Crystals of two elements: Debye temperature, elastic constant C44 and estimated Vickers hardness

Each row is one of 14 crystals of two elements. The columns give the Debye temperature, elastic constant C44 and estimated Vickers hardness. These are calculated values (PBEsol+D3(BJ), SIESTA 5.4.2).

```
crystal,structure,elastic Debye temperature (K),C44 (GPa),estimated Vickers hardness (GPa)
SiC,P6_3mc,1145.92,157,28.23
SiC,wurtzite,1141.12,150,27.97
GeC,wurtzite,717.34,117,22.27
GaN,wurtzite,597.96,85,15.24
GaP,wurtzite,426.22,41,7.73
GaAs,Pa-3,335.66,47,6.83
GaAs,wurtzite,329.05,34,6.37
InP,wurtzite,290.86,26,4.77
InP,zinc blende,289.41,42,4.72
AlSb,zinc blende,283.62,38,4.45
GaSb,zinc blende,260.37,42,4.89
InAs,zinc blende,237.08,36,3.97
InAs,Pa-3,232.98,26,3.97
InSb,zinc blende,197.64,28,3.23
```

Compare the estimated Vickers hardness and Debye temperature columns. Mostly, where the estimated Vickers hardness is higher, the Debye temperature is higher too. Compare GaSb (estimated Vickers hardness 4.89 GPa, Debye temperature 260.37 K) with InP (zinc blende) (estimated Vickers hardness 4.72 GPa, Debye temperature 289.41 K). GaSb has the higher estimated Vickers hardness, yet the lower Debye temperature. Of all crystals in the table, SiC (P6_3mc) has the highest estimated Vickers hardness (28.23 GPa). InSb has the lowest estimated Vickers hardness (3.23 GPa).